Listed here are 10 crystals of space group P4/mmm that contain tantalum together with their density, minimum optical phonon frequency and mean nearest-neighbour distance. The values were computed with MACE-MPA-0 in MACE.

```
crystal,density (g/cm³),min. optical phonon at Γ (cm⁻¹),mean nearest-neighbour distance (Å)
K2TaVO6,5.5,-453.3,2.106
TaAlSn2O6,7.2,-147.5,2.090
Sr2TaInO6,6.6,-114.9,2.170
Ba2CaTa3O9,8.1,-110.0,2.202
Sr2HfTaO6,7.6,-107.8,2.207
ScTa,9.3,-31.3,2.928
TaAlCo2,10.4,105.1,2.530
HfTaB2,12.0,111.5,2.357
ZrTaB2,9.1,137.8,2.375
TiTaB2,8.8,167.4,2.275
```

Among these crystals the minimum optical phonon frequency is highest for TiTaB2 (167.4 cm⁻¹) and lowest for K2TaVO6 (−453.3 cm⁻¹). A higher density mostly goes together with a higher minimum optical phonon frequency in this table.

TaAlCo2 and TiTaB2 do not follow the tendency. The density is 10.4 g/cm³ for TaAlCo2 and 8.8 g/cm³ for TiTaB2, so higher for TaAlCo2, while the minimum optical phonon frequency of TaAlCo2 (105.1 cm⁻¹) is lower than that of TiTaB2 (167.4 cm⁻¹). The series TiTaB2 167.4 cm⁻¹, ZrTaB2 137.8 cm⁻¹, HfTaB2 111.5 cm⁻¹ replaces one element by the next heavier member of its group each time. The minimum optical phonon frequency decreases at every step. Any negative value among the phonon frequencies below stands for an imaginary frequency. It follows that the structure is not stable in this arrangement.